A table of maximum atomic spin moment, maximum gap near the Fermi level, maximum shift of a host atom and outward shift of the neighbours for scandium vacancies

Below are the maximum atomic spin moment, maximum gap near the Fermi level, maximum shift of a host atom and outward shift of the neighbours of 12 scandium vacancies. Each value comes from a PBE calculation carried out in the unnamed code.

| crystal | crystal structure | defect | max. spin moment of an atom (μB) | max. gap near the Fermi level (eV) | max. shift of a host atom (Å) | mean outward shift of neighbours (Å) |
|---|---|---|---|---|---|---|
| Sc2O3 | C2/m | Sc vacancy (site 1 of 3), cell of 29 atoms | 0.610 | 3.10 | 0.297 | 0.16 |
| Sc3AlGa2N6 | Cm | Sc vacancy (site 1 of 3), cell of 35 atoms | 0.579 | 1.57 | 0.282 | 0.16 |
| ScGaO3 | Cm | Sc vacancy (6-fold site), cell of 29 atoms | 0.533 | 2.86 | 0.450 | 0.23 |
| Sc3Al2GaN6 | R3 | Sc vacancy, cell of 23 atoms | 0.533 | 1.56 | 0.195 | 0.06 |
| ScAlN2 | Pmn2_1 | Sc vacancy, cell of 31 atoms | 0.519 | 2.02 | 0.266 | 0.17 |
| Sc2ZnGeO6 | R3 | Sc vacancy (site 2 of 2), cell of 39 atoms | 0.463 | 2.54 | 1.515 | 0.13 |
| ScGaIn2O6 | R3 | Sc vacancy, cell of 39 atoms | 0.456 | 1.71 | 0.373 | 0.21 |
| Sc2P3H3O9 | P6_3/m | Sc vacancy, cell of 33 atoms | 0.370 | 4.22 | 0.660 | 0.42 |
| LaSc2GaO6 | R3 | Sc vacancy (site 2 of 2), cell of 39 atoms | 0.303 | 4.06 | 0.394 | 0.28 |
| Sc3GaO6 | R-3 | Sc vacancy (site 1 of 2), cell of 39 atoms | 0.250 | 4.01 | 0.311 | 0.13 |
| YSc4N5 | C2/m | Sc vacancy (site 2 of 2), cell of 49 atoms | 0.160 | 0.42 | 0.221 | 0.18 |
| ScN | rock salt | Sc vacancy, cell of 31 atoms | 0.098 | 0.40 | 0.129 | 0.13 |

The largest maximum shift of a host atom belongs to the Sc vacancy in Sc2ZnGeO6 (1.515 Å) and the smallest to the Sc vacancy in ScN (0.129 Å). The maximum gap near the Fermi level and the maximum shift of a host atom largely go together: a larger maximum gap near the Fermi level usually comes with a larger maximum shift of a host atom.

Not every pair fits, however. Compared with the Sc vacancy in Sc2ZnGeO6, the Sc vacancy in LaSc2GaO6 has the larger maximum gap near the Fermi level, 4.06 eV against 2.54 eV, and still its maximum shift of a host atom of 0.394 Å is smaller than the 1.515 Å of the Sc vacancy in Sc2ZnGeO6. Among the crystals, 7 contain oxygen. Their maximum shift of a host atom averages 0.571 Å, while that of the others averages 0.219 Å.